Crystals of space group R-3: elastic constant C33 and bulk modulus

Calculations with MACE-MPA-0, run in MACE, supplied the elastic constant C33 and bulk modulus of the 11 crystals of space group R-3 collected in the table below.

```
crystal    C33 (GPa)  bulk modulus (GPa)
PdPt3Te8       105.4                  70
GaInS3         124.8                  79
Li2NbOsN6      139.1                  67
Ba2LaRuO6      162.8                 122
La4Hf3O12      168.8                 146
CaY2CrO6       172.3                 107
Hf8O13         185.0                 153
Zr8O13         191.2                 150
ZnSnO3         217.5                 151
ZnGeO3         239.0                 161
ZnSiO3         259.7                 171
```

At one end of the range stands ZnSiO3, whose bulk modulus of 171 GPa is the highest here. At the other end is Li2NbOsN6, with 67 GPa. Broadly speaking, a higher bulk modulus goes hand in hand with a higher elastic constant C33 in this table. PdPt3Te8 and Li2NbOsN6 go against the tendency: PdPt3Te8 has the higher bulk modulus of the two (70 GPa against 67 GPa), while its elastic constant C33 is lower (105.4 GPa against 139.1 GPa). The series ZnSiO3 171 GPa, ZnGeO3 161 GPa, ZnSnO3 151 GPa shows how the bulk modulus decreases step by step as one element is swapped for its heavier group neighbours. Among the 8 entries that contain oxygen, the mean bulk modulus is 145 GPa, while for the others it is 72 GPa.